Memo on volume per atom, band gap and density of crystals of space group P6_3/mmc

I ran PBEsol calculations in VASP 6.6.1 for 6 crystals of space group P6_3/mmc and collected their volume per atom, band gap and density in the table below. The mean atomic mass in the table is not a calculated result. It follows directly from the chemical formula.

| crystal | volume per atom (Å³) | band gap (eV) | density (g/cm³) | mean atomic mass (u) |
|---|---|---|---|---|
| KF | 22.73 | 5.41 | 2.12 | 29.05 |
| KCl | 37.80 | 4.76 | 1.64 | 37.27 |
| KBr | 43.81 | 4.20 | 2.25 | 59.50 |
| KI | 54.01 | 3.76 | 2.55 | 83.00 |
| Ni | 10.36 | 0.00 | 9.41 | 58.69 |
| CuSiBi | 19.43 | 0.00 | 8.56 | 100.20 |

- In KF 5.41 eV, KCl 4.76 eV, KBr 4.20 eV, KI 3.76 eV, where a single element is replaced by the next one down its group each time, the band gap decreases throughout.
- In general, a larger band gap goes with a lower density in this set, with some exceptions.
- I find that KF and KCl break the tendency. KF has the larger band gap (5.41 eV to 4.76 eV), while its density, 2.12 g/cm³, is higher than that of KCl, 1.64 g/cm³.